**Calculated effective electron mass, lattice parameter a and band gap of crystals of space group Pnma that contain fluorine**

This table holds calculated effective electron mass, lattice parameter a and band gap for 10 crystals of space group Pnma that contain fluorine. The method is PBEsol, and the program is VASP.

| crystal | electron mass (mₑ) | a (Å) | band gap (eV) |
|---|---|---|---|
| CaF2 | 0.54 | 5.91 | 7.7 |
| SrF2 | 0.48 | 6.26 | 7.1 |
| NaMgF3 | 0.54 | 5.49 | 6.9 |
| BiF3 | 1.18 | 6.75 | 5.0 |
| CsKPO3F | 0.47 | 7.92 | 4.7 |
| Cs2PO3F | 0.43 | 8.28 | 4.6 |
| K2PO3F | 0.52 | 7.59 | 4.6 |
| PbF2 | 0.88 | 6.39 | 4.2 |
| LiZnF3 | 0.54 | 5.25 | 4.0 |
| InF3 | 0.36 | 5.65 | 3.0 |

Of all entries, Cs2PO3F has the largest lattice parameter a (8.28 Å) and LiZnF3 the smallest (5.25 Å). The lattice parameter a does not follow the effective electron mass in any clear way. For the 3 crystals that contain oxygen, the mean lattice parameter a comes to 7.93 Å. The remaining crystals give 5.96 Å.